For 18 crystals that contain oxygen, the band gaps were calculated with PBEsol using CP2K, and the results are collected below. Lattice parameters and atomic positions were fixed at the values from an r2SCAN relaxation. The listed mean atomic mass derives from composition alone, not from the calculations.

```json
[
  {"crystal": "Sr2Ti2Bi2OF2 (I4/mmm)", "mean atomic mass (u)": 83, "band gap (eV)": 0.000},
  {"crystal": "HfO2 (P2_1/c)", "mean atomic mass (u)": 70, "band gap (eV)": 4.016},
  {"crystal": "Ta2O5 (Pbam)", "mean atomic mass (u)": 63, "band gap (eV)": 2.988},
  {"crystal": "SrWO4 (I4_1/a)", "mean atomic mass (u)": 56, "band gap (eV)": 4.415},
  {"crystal": "HfGeO4 (P4/mmm)", "mean atomic mass (u)": 53, "band gap (eV)": 0.000},
  {"crystal": "Ba2TiRuO6 (P4/mmm)", "mean atomic mass (u)": 52, "band gap (eV)": 0.000},
  {"crystal": "KLaSn2O6 (P4/mmm)", "mean atomic mass (u)": 51, "band gap (eV)": 1.259},
  {"crystal": "LaLuSc2O6 (I-42m)", "mean atomic mass (u)": 50, "band gap (eV)": 3.297},
  {"crystal": "TiVW2O8 (Cm)", "mean atomic mass (u)": 50, "band gap (eV)": 0.000},
  {"crystal": "Zr2S3O (Pmc2_1)", "mean atomic mass (u)": 49, "band gap (eV)": 0.000},
  {"crystal": "BaTiO3 (P2_1/m)", "mean atomic mass (u)": 47, "band gap (eV)": 3.916},
  {"crystal": "ZrO2 (I4_1/amd)", "mean atomic mass (u)": 41, "band gap (eV)": 3.852},
  {"crystal": "LaMgTiO4 (I4mm)", "mean atomic mass (u)": 39, "band gap (eV)": 0.000},
  {"crystal": "Ge3SnO8 (Immm)", "mean atomic mass (u)": 39, "band gap (eV)": 1.177},
  {"crystal": "CaRuO3 (Pnma)", "mean atomic mass (u)": 38, "band gap (eV)": 0.000},
  {"crystal": "AsO2 (P4_2/mnm)", "mean atomic mass (u)": 36, "band gap (eV)": 0.000},
  {"crystal": "MgMnO2 (P2_1/m)", "mean atomic mass (u)": 28, "band gap (eV)": 1.287},
  {"crystal": "Al2O3 (Pbcn)", "mean atomic mass (u)": 20, "band gap (eV)": 5.534}
]
```

Compared across the table, mean atomic mass and band gap follow no evident pattern.